Effective electron masses of crystals of space group P-6m2

The table below lists the effective electron masses of 6 crystals of space group P-6m2, calculated with GLLB-SC in GPAW 26.7.0. The structures used here come from an earlier relaxation with PBEsol, not with the method used for these values. The mean atomic mass in the table is not a result of the calculations. It follows directly from the formula.

```
crystal    electron mass (mₑ)  mean atomic mass (u)
Ba3SeS2                  0.60                  92.5
Ba3Te2Se                 0.54                 124.4
GaInBi2S6                0.39                  79.5
Mg2PCl                   0.37                  28.8
Mg2PBr                   0.33                  39.9
AlGaIn2S6                0.18                  51.9
```

The effective electron mass ranges from 0.18 mₑ for AlGaIn2S6 to 0.60 mₑ for Ba3SeS2. Crystals with a higher mean atomic mass mostly have a larger effective electron mass as well. Compare AlGaIn2S6 and Mg2PCl: the mean atomic mass is higher for AlGaIn2S6 (51.9 u, against 28.8 u), but the effective electron mass is smaller (0.18 mₑ, against 0.37 mₑ).